## Computed band gaps for a set of crystals of space group Cm that contain nitrogen

Here we compare 8 crystals of space group Cm that contain nitrogen in terms of their band gaps. The values were computed with PBE, using GPAW. The mean atomic mass is included for reference. It comes from the formula, not from the calculations.

```
crystal      band gap (eV)  mean atomic mass (u)
ScAl4InN6             2.75                    29
Sc3AlB2N6             1.62                    22
Y4ScInN6              0.70                    50
Al5AsP2N2             0.00                    30
Y2In3BN6              0.38                    51
Sc4InB2N7             0.90                    30
AlGaInN3              1.33                    42
Al2In4As3N3           0.00                    65
```

The 4 crystals that contain scandium have a mean band gap of 1.49 eV, the others one of 0.43 eV. As a rule, crystals with a larger band gap tend to have a lower mean atomic mass, though the tendency is not strict. One exception is Y4ScInN6: its band gap of 0.70 eV is larger than that of Al5AsP2N2 (0.00 eV), but its mean atomic mass, 50 u, is higher than the 30 u of Al5AsP2N2.